# Crystals of space group P4_2/mnm: band gaps

The table lists band gaps for 7 crystals of space group P4_2/mnm, calculated with LDA in FLEUR. The crystal structures were relaxed beforehand with PBE. The mean atomic mass column follows directly from each formula and was not calculated.

| crystal | band gap (eV) | mean atomic mass (u) |
|---|---|---|
| WO2 | 0.00 | 72 |
| HfO2 | 3.68 | 70 |
| SnO2 | 0.52 | 50 |
| NbO2 | 0.00 | 42 |
| ZnO | 0.67 | 41 |
| VO2 | 0.00 | 28 |
| TiO2 | 1.76 | 27 |

Across these crystals, the band gap gives no clear indication of the mean atomic mass.